The table below lists minimum direct gap and effective electron mass for 10 crystals of three elements, all calculated with mBJ in VASP. All structures used here come from an earlier relaxation with PBEsol.

| crystal | structure | minimum direct gap (eV) | electron mass (mₑ) |
|---|---|---|---|
| Si2SnO6 | C222 | 5.5 | 0.81 |
| MgIn2S4 | spinel | 3.0 | 0.47 |
| NbTlO4 | Cmmm | 2.5 | 0.43 |
| CdHg2Se3 | Imm2 | 0.6 | 0.07 |
| NaH2N | Fddd | 5.1 | 0.62 |
| YAl3O6 | R3 | 6.8 | 0.59 |
| Zn3SeS2 | I-4m2 | 3.3 | 0.24 |
| Mg2SnO4 | spinel | 3.8 | 0.40 |
| Si3GeO8 | C2 | 7.1 | 0.84 |
| CsAgF2 | P4/mmm | 4.8 | 0.62 |

Sorting by minimum direct gap mostly sorts by effective electron mass as well: crystals with a larger minimum direct gap generally show a larger effective electron mass. Zn3SeS2 goes against this: its minimum direct gap is larger than that of NbTlO4 (3.3 eV against 2.5 eV), yet its effective electron mass is smaller (0.24 mₑ against 0.43 mₑ). Another exception is Mg2SnO4 compared with MgIn2S4. Mg2SnO4 has the larger minimum direct gap (3.8 eV against 3.0 eV), yet its effective electron mass of 0.40 mₑ is smaller than the 0.47 mₑ of MgIn2S4.